**Worked example: shear modulus, static permittivity and transverse speed of sound of crystals that contain selenium**

In the table that follows, each of 12 crystals that contain selenium is listed with its shear modulus, static permittivity and transverse speed of sound, as calculated in the unnamed code with PBEsol.

| crystal | structure | shear modulus (GPa) | static relative permittivity | transverse speed of sound (km/s) |
|---|---|---|---|---|
| LiGaSe2 | I-42d | 17.1 | 8.71 | 2.01 |
| LiAgB2Se4 | I-4 | 27.4 | 9.62 | 2.30 |
| Mg4CdSe4S | Imm2 | 15.5 | 7.69 | 2.08 |
| CaCu2SiSeS3 | Cm | 19.1 | 11.82 | 2.22 |
| Mg2Cd2Se3S | Cm | 15.1 | 8.61 | 1.88 |
| Li2Al2TeSe3 | C2 | 15.8 | 7.87 | 2.07 |
| MgGa2Te3Se | P1 | 16.1 | 11.59 | 1.80 |
| Na2Al2SeS3 | C2 | 11.2 | 8.05 | 2.12 |
| Na2LiTaSe3S | Cm | 3.7 | 3.66 | 1.16 |
| MgCdSeS | Cm | 15.8 | 8.45 | 1.97 |
| AlAgSiTe3Se | P1 | 19.1 | 11.99 | 1.90 |
| Al4SeC2S | I-4 | 63.6 | 11.27 | 4.46 |

There is a general tendency for the shear modulus to be higher in crystals whose static permittivity is higher, even if not every pair follows it. Mg2Cd2Se3S and Li2Al2TeSe3 go against this tendency. Mg2Cd2Se3S has the higher static permittivity (8.61 against 7.87), yet its shear modulus is lower: 15.1 GPa against 15.8 GPa. Of all the crystals in the table, AlAgSiTe3Se has the highest static permittivity, 11.99, and Na2LiTaSe3S the lowest, 3.66. If we split the table, the 4 crystals that contain lithium come to a mean static permittivity of 7.46, and the remaining ones to 9.93.